## Calculated formation energy, minimum optical phonon frequency and volume per atom for crystals that contain lithium

What follows is a table of 10 crystals that contain lithium. The formation energy, minimum optical phonon frequency and volume per atom in it were calculated at the SevenNet-l3i5 level with SevenNet.

| crystal | structure | formation energy (eV/atom) | min. optical phonon at Γ (cm⁻¹) | volume per atom (Å³) |
|---|---|---|---|---|
| LiInO2 | P4/mmm | -1.3419 | -348 | 10.604 |
| Li2MgNb2O7 | I4/mmm | -2.3242 | -251 | 12.051 |
| LiAl2AgO4 | P-6m2 | -2.2522 | -189 | 10.668 |
| LiY6Ag | P-6m2 | 0.0824 | -87 | 28.866 |
| LiZrNbAu | Pmm2 | -0.0029 | 16 | 18.323 |
| LiLa2TaO6 | P2_1/c | -3.1429 | 58 | 13.321 |
| RbLiTa2O6 | R3m | -2.5852 | 63 | 13.185 |
| LiGaSeS | I2_12_12_1 | -0.9694 | 81 | 22.181 |
| Li6NbAsO8 | P2 | -2.0721 | 90 | 9.295 |
| Li2ScInO4 | I-4m2 | -2.3435 | 106 | 10.919 |

If you sort by minimum optical phonon frequency, Li2ScInO4 comes out on top with 106 cm⁻¹ and LiInO2 at the bottom with -348 cm⁻¹. Minimum optical phonon frequency and formation energy don't seem to be connected in any obvious way here. Keep in mind that a negative value among these phonon frequencies marks an imaginary frequency. When one shows up, the structure is not stable in this form.